**Calculated Young's modulus, longitudinal speed of sound and transverse speed of sound of crystals that contain fluorine**

For 10 crystals that contain fluorine, the Young's modulus, longitudinal speed of sound and transverse speed of sound below were calculated with PET-OMAD-S in UPET.

```
crystal                    Young's modulus (GPa)  longitudinal speed of sound (km/s)  transverse speed of sound (km/s)
SrPbF4 (P4/mmm)                             67.4                                4.16                              2.00
Cs2HF (P4/mmm)                              23.4                                2.65                              1.46
KF (rock salt)                              45.1                                4.63                              2.64
RbF (rock salt)                             38.1                                3.51                              1.95
CdSnF6 (R-3)                                33.1                                2.74                              1.79
CaPbF4 (P4/mmm)                             78.0                                4.43                              2.23
AlF3 (ReO3 type)                           187.4                                8.75                              5.03
BaAgTeF (P4/nmm)                            42.0                                3.11                              1.52
NaZnF3 (cubic perovskite)                   83.1                                5.70                              2.87
BaPbF4 (P4/mmm)                             49.8                                3.70                              1.69
```

AlF3 has the highest Young's modulus in the table, 187.4 GPa. Cs2HF has the lowest Young's modulus, 23.4 GPa. Crystals with a higher longitudinal speed of sound mostly have a higher Young's modulus. Compare KF and SrPbF4: KF has the higher longitudinal speed of sound (4.63 km/s, 4.16 km/s), but the lower Young's modulus (45.1 GPa, 67.4 GPa). Across CaPbF4 78.0 GPa, SrPbF4 67.4 GPa, BaPbF4 49.8 GPa, where one element moves down its group, the Young's modulus drops step by step.